## Crystals that contain tin, calculated volume per atom and density

This page collects calculated volume per atom and density for 19 crystals that contain tin. The calculations used PET-MAD-S 1.6 in UPET. The mean atomic mass follows directly from each formula.

```
crystal,structure,volume per atom (Å³),mean atomic mass (u),density (g/cm³)
GeSnPb6,P-42m,38.178,179,7.80
AuSn,R-3m,23.128,158,11.33
SnTe,R3m,32.708,123,6.25
Cu2AuPdSn4,Pmm2,20.188,113,9.31
Sn3TeSe2,I4/mmm,29.190,107,6.08
Ca2HgSn,I4/mmm,28.104,100,5.90
Sn2SeS,P4/mmm,26.114,87,5.54
LiPd2Sn,Heusler,15.612,85,9.00
CaSn3Se2S2,P4/mmm,25.867,77,4.96
Si4GeSnAs8,Pm,25.200,65,4.25
HfZn2SnN4,Pc,13.403,60,7.50
HfSnO4,Pmma,20.332,60,4.92
GeSn3O8,P2/m,11.383,46,6.77
SnSe2O6,Pa-3,15.387,41,4.47
Li2WSnO6,P4/m,11.260,41,6.08
Si7Sn,Pm,21.746,39,3.01
SiGeSn2O8,P1,17.941,39,3.60
Si6GeSn2C7,P3m1,12.782,35,4.57
RbSn2P3O12,R-3,13.404,34,4.18
```

The volume per atom ranges from 11.260 Å³ for Li2WSnO6 to 38.178 Å³ for GeSnPb6. In this table, volume per atom and mean atomic mass tend to rise together. CaSn3Se2S2 breaks the pattern when set beside Cu2AuPdSn4. Its volume per atom is larger (25.867 Å³ against 20.188 Å³). Its mean atomic mass, however, is lower (77 u against 113 u).